## Computed formation energy and minimum direct gap across crystals that contain chlorine

The following table gathers 15 crystals that contain chlorine, together with their formation energy and minimum direct gap as calculated at the LDA level in GPAW 26.7.0. Unlike the other columns, the mean atomic mass was not calculated but simply follows from the formula of each crystal.

\begin{tabular}{lrrrr}
\hline
crystal & structure & formation energy (eV/atom) & minimum direct gap (eV) & mean atomic mass (u) \\
\hline
Li2InCl5 & I4/m & -1.566 & 2.746 & 38.2 \\
BiTeCl & P6\_3mc & -0.650 & 0.969 & 124.0 \\
K5SeCl3 & P-62m & -1.555 & 0.583 & 42.3 \\
Li5CuCl6 & C2/m & -1.752 & 2.913 & 25.9 \\
Ag2ICl & P3m1 & -0.413 & 0.586 & 94.5 \\
Sr4ICl7 & Pm & -2.663 & 4.056 & 60.5 \\
K5SCl3 & P-62m & -1.576 & 0.747 & 37.1 \\
Cd2HgCl6 & Immm & -0.986 & 1.644 & 70.9 \\
Na4BrCl3 & Pmmm & -1.800 & 3.341 & 34.8 \\
K4BrCl3 & Pmmm & -2.072 & 4.508 & 42.8 \\
CsTlCl3 & Fm-3m & -1.494 & 1.110 & 88.7 \\
Li2PCl5 & I4/m & -1.229 & 0.532 & 27.8 \\
Os2P2NCl & Pc & -0.110 & 0.492 & 82.0 \\
RbKCl2 & P4/mmm & -2.123 & 4.915 & 48.9 \\
Na3ICl2 & P-6m2 & -1.760 & 2.298 & 44.5 \\
\hline
\end{tabular}

The formation energy ranges from −2.663 eV/atom for Sr4ICl7 up to −0.110 eV/atom for Os2P2NCl. There is a general tendency in the table for the minimum direct gap to decrease as the formation energy increases. Not every pair follows the trend. Compare BiTeCl and K5SeCl3: the formation energy is −0.650 eV/atom for BiTeCl and −1.555 eV/atom for K5SeCl3, while the minimum direct gap is 0.969 eV and 0.583 eV, so here the minimum direct gap is larger for the crystal whose formation energy is higher. Another counterexample is found in Cd2HgCl6 and K5SCl3, since Cd2HgCl6 has the higher formation energy of the two (−0.986 eV/atom, compared with −1.576 eV/atom for K5SCl3) and yet its minimum direct gap, 1.644 eV, is larger than the 0.747 eV of K5SCl3. Compare Li2InCl5 and K5SCl3: their formation energy is almost the same (−1.566 eV/atom and −1.576 eV/atom), but their minimum direct gap clearly differs, 2.746 eV against 0.747 eV.